Calculated band gaps for 7 crystals of three elements are tabulated here. Method: rSCAN, program: VASP. Structures were relaxed beforehand with PBE. The atomic mass column is taken from the formula and was not calculated.

| crystal | structure | band gap (eV) | mean atomic mass (u) |
|---|---|---|---|
| FeNiGe2 | Pmc2_1 | 0.00 | 64.95 |
| TaAlO4 | I4_1md | 3.11 | 45.32 |
| ScNbO4 | P-4m2 | 2.25 | 33.64 |
| Al3InSb4 | Pmm2 | 1.12 | 85.35 |
| YNbO4 | P-4m2 | 2.04 | 40.97 |
| GaPO4 | P3_121 | 5.01 | 27.45 |
| ZnCuSe2 | Pmc2_1 | 0.00 | 71.72 |

Where the mean atomic mass is higher, the band gap is smaller in most cases. Not every pair follows this. For Al3InSb4 the mean atomic mass is 85.35 u, for FeNiGe2 it is 64.95 u, yet the band gap of Al3InSb4, at 1.12 eV, is larger than the 0.00 eV of FeNiGe2.